Below are formation energy, Young's modulus and mean nearest-neighbour distance of 11 crystals that contain indium. They come from PET-OMat-S calculations run in UPET.

<table>
<tr><th>crystal</th><th>formation energy (eV/atom)</th><th>Young's modulus (GPa)</th><th>mean nearest-neighbour distance (Å)</th></tr>
<tr><td>Y3Sc2InN6 (P2/m)</td><td>-1.4501</td><td>264.6</td><td>2.3324</td></tr>
<tr><td>AlGaInSbAs2 (Pmm2)</td><td>-0.2356</td><td>73.2</td><td>2.5761</td></tr>
<tr><td>In4SbAsP2 (Amm2)</td><td>-0.1675</td><td>65.0</td><td>2.6418</td></tr>
<tr><td>Al6GaIn (Immm)</td><td>0.0929</td><td>51.1</td><td>2.9471</td></tr>
<tr><td>GaInBiP (Pmm2)</td><td>-0.0486</td><td>42.3</td><td>2.5788</td></tr>
<tr><td>InAg6Sn (Pmm2)</td><td>0.0363</td><td>42.2</td><td>2.9320</td></tr>
<tr><td>In4Au3Sn2 (P3m1)</td><td>-0.2140</td><td>41.9</td><td>2.8968</td></tr>
<tr><td>AlIn2SbAs4 (P3m1)</td><td>-0.0885</td><td>30.9</td><td>2.6331</td></tr>
<tr><td>InCuAu2Sn4 (P2/m)</td><td>-0.0730</td><td>27.5</td><td>2.7409</td></tr>
<tr><td>In2AgSn (P4/mmm)</td><td>0.0126</td><td>23.2</td><td>3.1519</td></tr>
<tr><td>InPb (CsCl type)</td><td>-0.0042</td><td>17.9</td><td>3.3895</td></tr>
</table>

The formation energy ranges from -1.4501 eV/atom for Y3Sc2InN6 to 0.0929 eV/atom for Al6GaIn. On the whole, the mean nearest-neighbour distance follows the formation energy upward. The tendency does not hold for GaInBiP and In4Au3Sn2. GaInBiP has a higher formation energy (-0.0486 eV/atom vs. -0.2140 eV/atom). Its mean nearest-neighbour distance is nonetheless smaller (2.5788 Å vs. 2.8968 Å).